Ionisation energy, effective electron mass and mean nearest-neighbour distance in a set of single layers

The ionisation energy, effective electron mass and mean nearest-neighbour distance shown below were not measured but calculated, with rVV10 in Quantum ESPRESSO, for 6 single layers.

| crystal | ionisation energy (eV) | electron mass (mₑ) | mean nearest-neighbour distance (Å) |
|---|---|---|---|
| CdCl2 | 8.094 | 0.461 | 2.6803 |
| BN | 5.851 | 0.950 | 1.4543 |
| PbSe | 4.635 | 0.126 | 2.8581 |
| PbBi2Te4 | 5.523 | 0.093 | 3.1771 |
| YSiTe3 | 5.672 | 0.386 | 2.6341 |
| MoS2 | 6.079 | 0.482 | 2.4345 |

In most cases, the crystal with the larger mean nearest-neighbour distance of a pair is also the one whose effective electron mass is smaller, so one property tends to fall as the other rises. Not every pair follows the trend, however. CdCl2 has a larger mean nearest-neighbour distance than YSiTe3, with 2.6803 Å compared with 2.6341 Å, but its effective electron mass of 0.461 mₑ is larger than the 0.386 mₑ of YSiTe3. If we sort the table by mean nearest-neighbour distance, PbBi2Te4 comes out on top with 3.1771 Å, and BN sits at the bottom with 1.4543 Å.